# Computed elastic constant C13, density, elastic constant C11 and bulk modulus for a set of crystals that contain lead

For 7 crystals that contain lead, the elastic constant C13, density, elastic constant C11 and bulk modulus were calculated with PBEsol in the unnamed code. The results follow.

| crystal | C13 (GPa) | density (g/cm³) | C11 (GPa) | bulk modulus (GPa) |
|---|---|---|---|---|
| AgPbAs (P4_2/mmc) | 34 | 7.89 | 113 | 46 |
| CdPbP2 (I-42d) | 46 | 5.98 | 77 | 57 |
| ZnPbP2 (I-42d) | 49 | 5.91 | 93 | 64 |
| CdPb2SeS2 (P-3m1) | 51 | 7.60 | 93 | 65 |
| PdPb (NiAs type) | 79 | 12.12 | 116 | 99 |
| RhPb (NiAs type) | 104 | 12.72 | 153 | 129 |
| BaTa2Al2Pb3O12 (I4mm) | 115 | 9.24 | 346 | 184 |

Crystals with a higher elastic constant C11 tend to have a higher density as well. Compare ZnPbP2 and CdPbP2. The elastic constant C11 is higher for ZnPbP2 (93 GPa) than for CdPbP2 (77 GPa), while the density is lower for ZnPbP2 (5.91 g/cm³) than for CdPbP2 (5.98 g/cm³). The density ranges from 5.91 g/cm³ for ZnPbP2 to 12.72 g/cm³ for RhPb.